Calculations with LDA in SIESTA supply the net spin moments per atom of 12 crystals that contain oxygen, and the table collects the results. Before these calculations, the crystal structures had been relaxed with a different method, namely PBE. While the other values are calculated, the mean atomic mass simply follows from the chemical formula of each crystal.

```
crystal     structure  mean atomic mass (u)  net moment per atom (μB)
LiFeC2O6          R32                 18.28                      0.48
Li3Co4O4F3     I4/mmm                 26.97                      0.84
Fe2O3            R-3c                 31.94                      0.41
Mn2NiO3         P-3m1                 36.09                      0.00
Mn3Co2O5         R-3m                 36.27                      1.85
BaCaV2O6        P-6m2                 37.53                      0.04
Nb3CrO8          Immm                 38.23                      0.22
Zn2NiO3         P-3m1                 39.57                      0.00
HfTi2NbO8       P-4m2                 41.26                      0.06
MgCd2CuO4        P3m1                 47.08                      0.00
BiFeO3            R3c                 62.56                      0.00
FeAuSeO        P4/nmm                 86.95                      0.00
```

A general trend links the two properties, in that a higher mean atomic mass usually comes with a smaller net spin moment per atom. Compare HfTi2NbO8 with Mn2NiO3: HfTi2NbO8 has the higher mean atomic mass, 41.26 u against 36.09 u, while its net spin moment per atom of 0.06 μB is larger than the 0.00 μB of Mn2NiO3.

A further exception is Mn3Co2O5: its mean atomic mass of 36.27 u is higher than the 18.28 u of LiFeC2O6, yet its net spin moment per atom, 1.85 μB, is larger than that of LiFeC2O6, 0.48 μB. Mn2NiO3 and Mn3Co2O5 have nearly the same mean atomic mass, 36.09 u and 36.27 u, yet their net spin moment per atom differs clearly, at 0.00 μB and 1.85 μB respectively.